Band gaps for a set of crystals that contain scandium

We calculated the band gaps for 10 crystals that contain scandium and collected the results in the table below. The method was SCAN, and the program was VASP 6.6.1. Before these calculations, the crystal structures had been relaxed with LDA. The mean atomic mass depended only on the formula, so it was not part of the calculated results. A calculation of this kind could not tell us whether all of these crystals can be made. Several of them exist only on paper.

```
crystal,band gap (eV),mean atomic mass (u)
ScZnAlO4 (Imma),4.2,28.8
La2ScTi (Pmm2),0.0,92.7
YSc (WC type),0.0,66.9
ScInO3 (R3c),3.6,41.6
LuY2ScTa4O16 (C2),4.3,57.4
ScAlGaInO6 (R3),4.0,35.2
YScTa2O8 (C2),4.3,52.0
La2ScHf (Pmm2),0.0,125.3
La2ScV (Pmm2),0.0,93.4
ScTaO4 (P-4m2),3.0,48.3
```

The 6 crystals that contain oxygen had a mean band gap of 3.9 eV. For the other crystals the mean was 0.0 eV. The mean atomic mass and the band gap tended to move in opposite directions. Crystals whose mean atomic mass was higher mostly had a band gap that was smaller. The trend did not hold for every pair. LuY2ScTa4O16 had the higher mean atomic mass (57.4 u against 41.6 u), yet its band gap (4.3 eV) was larger than that of ScInO3 (3.6 eV). Likewise, YScTa2O8 had a higher mean atomic mass than ScAlGaInO6 (52.0 u versus 35.2 u). Its band gap, however, was larger: we obtained 4.3 eV for YScTa2O8 and 4.0 eV for ScAlGaInO6.